The table lists the density, product of resistivity and mean free path and Drude plasma energy of 8 crystals that contain niobium, all calculated with PBEsol in VASP 6.6.1.

```
crystal   structure  density (g/cm³)  resistivity × mean free path (×10⁻¹⁶ Ω m²)  Drude plasma energy (eV)
Nb2MoCN2      P-6m2             8.43                                      19.715                      2.96
NbAlCN         P3m1             4.88                                      12.927                      3.15
NbW2           Fmmm            15.73                                       8.277                      7.36
Nb2Mo3       I4/mmm             9.77                                       7.872                      7.34
NbMo3          P2/m            10.00                                       7.556                      7.69
TaNbMo2        P2/m            11.84                                       6.895                      7.81
NbRe3          P2/m            17.78                                       5.511                      7.70
Nb2VCN2        I4mm             7.59                                       5.453                      6.91
```

NbRe3 has the highest density in the table, 17.78 g/cm³, while NbAlCN has the lowest, 4.88 g/cm³. Sort by density and the Drude plasma energy mostly climbs along, though a few crystals step out of line.

The trend fails for Nb2MoCN2 and NbAlCN. Nb2MoCN2 leads in density, 8.43 g/cm³ to 4.88 g/cm³, and yet its Drude plasma energy of 2.96 eV is lower than the 3.15 eV of NbAlCN. The 3 crystals that contain carbon have a mean density of 6.97 g/cm³. For the others it is 13.02 g/cm³. These results do not settle whether every crystal here can be made. Some of them are only known on paper.